# Crystals that contain selenium compared by density and mean nearest-neighbour distance

For 14 crystals that contain selenium, the density and mean nearest-neighbour distance were calculated with PET-OMAD-S in UPET, and the results are collected below. Unlike the other columns, the mean atomic mass is not calculated but taken from the chemical formula.

| crystal | density (g/cm³) | mean atomic mass (u) | mean nearest-neighbour distance (Å) |
|---|---|---|---|
| Ca2SeO (P4/mmm) | 3.6 | 44 | 2.719 |
| MgZnSeS (Cc) | 3.7 | 50 | 2.389 |
| YVSe4 (I4_1/amd) | 4.7 | 76 | 2.357 |
| LiNbSe3 (R-3c) | 5.1 | 67 | 2.518 |
| Cd3SnTeSe3 (P3m1) | 5.5 | 103 | 2.702 |
| ZnCd4Se5 (R3m) | 5.6 | 91 | 2.574 |
| CdCu2SnSe4 (I-4) | 5.8 | 84 | 2.441 |
| Mg2Hg2Te3Se (Pm) | 5.8 | 114 | 2.700 |
| In2HgSe4 (I-4) | 6.3 | 107 | 2.614 |
| Ge4Te3Se (C2/m) | 6.3 | 94 | 2.864 |
| Cd4Se3S (P4/mmm) | 6.9 | 90 | 2.743 |
| CdSe (rock salt) | 7.1 | 96 | 2.815 |
| Cd2PbSe2S (P-3m1) | 7.4 | 104 | 2.817 |
| Tl3AsSe3 (R3m) | 7.9 | 132 | 2.728 |

The largest mean nearest-neighbour distance belongs to Ge4Te3Se (2.864 Å) and the smallest to YVSe4 (2.357 Å). Crystals with a higher density tend to have a larger mean nearest-neighbour distance as well. Not every pair fits, however. Compared with Ca2SeO, CdCu2SnSe4 has the higher density, 5.8 g/cm³ against 3.6 g/cm³, and still its mean nearest-neighbour distance of 2.441 Å is smaller than the 2.719 Å of Ca2SeO.